The density and volume per atom of 17 crystals that contain oxygen were calculated with RPBE+D4, using VASP, and are collected in the table. Unlike the other columns, the mean atomic mass comes directly from the formula.

| crystal | structure | density (g/cm³) | mean atomic mass (u) | volume per atom (Å³) |
|---|---|---|---|---|
| CO2 | I-42d | 3.2 | 14.7 | 7.72 |
| MgO2 | Pa-3 | 3.2 | 18.8 | 9.62 |
| CaO | rock salt | 3.3 | 28.0 | 14.13 |
| Al2O3 | R-3 | 3.8 | 20.4 | 8.90 |
| TiO2 | C2/m | 4.0 | 26.6 | 10.95 |
| BaO | rock salt | 5.8 | 76.7 | 22.11 |
| FeO | rock salt | 6.1 | 35.9 | 9.85 |
| BaZrO3 | cubic perovskite | 6.1 | 55.3 | 15.11 |
| Cu2O | Pn-3m | 6.1 | 47.7 | 12.92 |
| CoO | rock salt | 6.6 | 37.5 | 9.49 |
| NiO | rock salt | 6.6 | 37.3 | 9.43 |
| SnO2 | rutile | 6.7 | 50.2 | 12.36 |
| KTaO3 | cubic perovskite | 6.8 | 53.6 | 13.07 |
| SnO2 | fluorite | 7.5 | 50.2 | 11.15 |
| CdO | rock salt | 8.0 | 64.2 | 13.40 |
| PbO2 | fluorite | 10.2 | 79.7 | 13.00 |
| HfO2 | Pnma | 11.8 | 70.2 | 9.89 |

There is a general tendency for the density to increase with the mean atomic mass. The tendency does not hold for BaO and SnO2 (rutile). Although BaO has the higher mean atomic mass of the two (76.7 u, 50.2 u), its density of 5.8 g/cm³ is lower than the 6.7 g/cm³ of SnO2 (rutile). BaO has heavier atoms than SnO2 (rutile), yet it is less dense. The reason is the volume per atom, which is 22.11 Å³ for BaO and only 12.36 Å³ for SnO2 (rutile).